Minimum direct gap and density for a set of crystals of three elements

The table lists minimum direct gap and density for 11 crystals of three elements, calculated with PBE+D3(BJ) in GPAW 26.7.0.

```
crystal	minimum direct gap (eV)	density (g/cm³)
MgHg3S4 (Amm2)	0.3	6.25
HfSnI8 (P2)	0.6	5.45
GaIn2P3 (P3m1)	0.6	4.55
HfPtS4 (P2/m)	0.9	7.01
ZrHf4Se10 (P-3m1)	1.0	7.28
AuBiCl4 (C2/m)	1.1	5.31
MgZn2O3 (P3m1)	1.3	4.68
AlGaS3 (Pmn2_1)	1.4	2.88
GaTeCl (Pnnm)	2.1	4.56
AlGaO3 (Pmn2_1)	2.2	3.46
MgZnCl4 (C2/m)	4.5	2.97
```

The density ranges from 2.88 g/cm³ for AlGaS3 to 7.28 g/cm³ for ZrHf4Se10. Crystals with a higher density tend to have a smaller minimum direct gap. The tendency does not hold for AuBiCl4 compared with GaIn2P3. With density values of 5.31 g/cm³ and 4.55 g/cm³, their minimum direct gaps are 1.1 eV and 0.6 eV, so the minimum direct gap of AuBiCl4 is larger. Of the crystals listed, 3 contain hafnium. Their mean density is 6.58 g/cm³, against 4.33 g/cm³ for the others.